The table below lists outward shift of the neighbours and maximum shift of a host atom for 11 point defects in crystals that contain iridium. All values were calculated with PET-MAD-S 1.6 in UPET.

\begin{tabular}{lrrrr}
\hline
crystal & crystal structure & defect & mean outward shift of neighbours (Å) & max. shift of a host atom (Å) \\
\hline
IrMoO5 & Amm2 & Ir vacancy, +1.2\% biaxial strain in the (001) plane, cell of 27 atoms & 0.1 & 0.27 \\
Al3NiCuIr & P4mm & Al-on-Ni antisite, cell of 24 atoms & 0.1 & 0.17 \\
Ti3Ir & Pm-3n & Ir vacancy, cell of 31 atoms & 0.1 & 0.06 \\
ThGaIr & P-62m & Th vacancy, cell of 26 atoms & 0.0 & 0.18 \\
Pt3IrSi4 & Pm & Si-on-Pt antisite (site 3 of 3), cell of 32 atoms & 0.0 & 0.23 \\
AlIr3 & Cu3Au type & Ir-on-Al antisite, cell of 32 atoms & 0.0 & 0.02 \\
Ta2NbIr & Heusler & Ta vacancy, cell of 31 atoms & 0.0 & 0.10 \\
Ir & fcc & Ir vacancy, cell of 26 atoms & 0.0 & 0.03 \\
Al5Cu4Ir & P4/m & Cu vacancy, cell of 29 atoms & -0.1 & 0.10 \\
ScIrAs & P-62m & As vacancy (next to 6 Ir and 3 Sc), cell of 26 atoms & -0.2 & 0.51 \\
IrO2 & P4\_2/mnm & O vacancy, cell of 23 atoms & -0.2 & 0.23 \\
\hline
\end{tabular}

Knowing the outward shift of the neighbours of a crystal here tells you little about its maximum shift of a host atom. The As vacancy in ScIrAs has the largest maximum shift of a host atom in the table, at 0.51 Å. The Ir-on-Al antisite in AlIr3 has the smallest, at 0.02 Å.